Crystals of space group P2_1/c that contain oxygen: density and volume per atom

Using the chgnet package with CHGNet 0.3.0, we calculated the density and volume per atom of 8 crystals of space group P2_1/c that contain oxygen. The table summarises these values. We should keep in mind that the mean atomic mass comes from the formula alone, not from the calculations.

```
crystal    density (g/cm³)  volume per atom (Å³)  mean atomic mass (u)
La2NiSnO6             6.88                13.301                    55
TiO2                  4.33                10.214                    27
ZrO2                  5.57                12.250                    41
Na2Zn2O3              3.99                13.362                    32
Na2Be2O3              2.88                 9.214                    16
HfO2                  9.95                11.711                    70
TaNO                 10.66                10.953                    70
Sr2ZnWO6              6.59                13.111                    52
```

Crystals with a higher density mostly have a higher mean atomic mass as well, although this is a tendency rather than a strict rule. Compare TiO2 with Na2Zn2O3. Although the density of TiO2 (4.33 g/cm³) is higher than that of Na2Zn2O3 (3.99 g/cm³), the mean atomic mass of TiO2 (27 u) is lower than that of Na2Zn2O3 (32 u).

Why is Na2Zn2O3 less dense than TiO2 when its atoms are heavier? Density is the mean atomic mass over the volume per atom, and the volume per atom of Na2Zn2O3 is 13.362 Å³, against 10.214 Å³ for TiO2. The larger volume fully accounts for the lower density. Consider TiO2 4.33 g/cm³, ZrO2 5.57 g/cm³, HfO2 9.95 g/cm³. Here a single element is replaced by the one below it in the same group, and each time the density increases.